# Computed densities of states near the Fermi level for crystals of space group P-3m1

We calculated the densities of states near the Fermi level of 8 crystals of space group P-3m1 with BLYP, using SIESTA 5.4.2, and collected the results in this table. All geometries were relaxed with PBEsol first, and the values here were calculated on those. The mean atomic mass isn't a calculated result. It follows directly from the formula.

| crystal | DOS within 0.2 eV of the Fermi level (states/eV per atom) | mean atomic mass (u) |
|---|---|---|
| ZnCu5 | 0.28 | 64 |
| Co3Cu2 | 0.68 | 61 |
| Al3Pd2 | 0.23 | 59 |
| HfTi2N3 | 0.35 | 53 |
| Ni2RuSi6 | 0.25 | 43 |
| Al3Cu2 | 0.27 | 42 |
| Al3Ni2 | 0.25 | 40 |
| MgAl2 | 0.41 | 26 |

There is no clear connection between the mean atomic mass and the density of states near the Fermi level for these crystals. Co3Cu2 comes out on top for density of states near the Fermi level with 0.68 states/eV per atom, while Al3Pd2 sits at the bottom with 0.23 states/eV per atom.